For 9 crystals of space group I4/mcm, the density, formation energy and volume per atom were calculated with PET-OMat-S. The calculations were run in UPET 0.3.1, and the results are collected in the table. Mean atomic masses are taken from the formulas and are not results of the calculations.

| crystal | density (g/cm³) | formation energy (eV/atom) | mean atomic mass (u) | volume per atom (Å³) |
|---|---|---|---|---|
| Mo5Ge3 | 9.487 | -0.105 | 87.20 | 15.3 |
| CdPbS2 | 6.861 | -0.434 | 95.93 | 23.2 |
| MnGe2 | 7.501 | -0.067 | 66.73 | 14.8 |
| Fe2B | 7.510 | -0.307 | 40.83 | 9.0 |
| MnSi2 | 4.864 | -0.218 | 37.04 | 12.6 |
| TlAgI2 | 6.596 | -0.557 | 141.51 | 35.6 |
| MnSn2 | 8.365 | -0.037 | 97.45 | 19.3 |
| Hf2Ni | 12.893 | -0.329 | 138.56 | 17.8 |
| InTe | 5.957 | -0.309 | 121.21 | 33.8 |

The largest volume per atom in the table is found for TlAgI2 (35.6 Å³), the smallest for Fe2B (9.0 Å³). A tendency can be seen for the volume per atom to be larger in crystals whose mean atomic mass is higher. This does not hold for every pair. Hf2Ni has a higher mean atomic mass than CdPbS2 (138.56 u against 95.93 u), but a smaller volume per atom (17.8 Å³ against 23.2 Å³).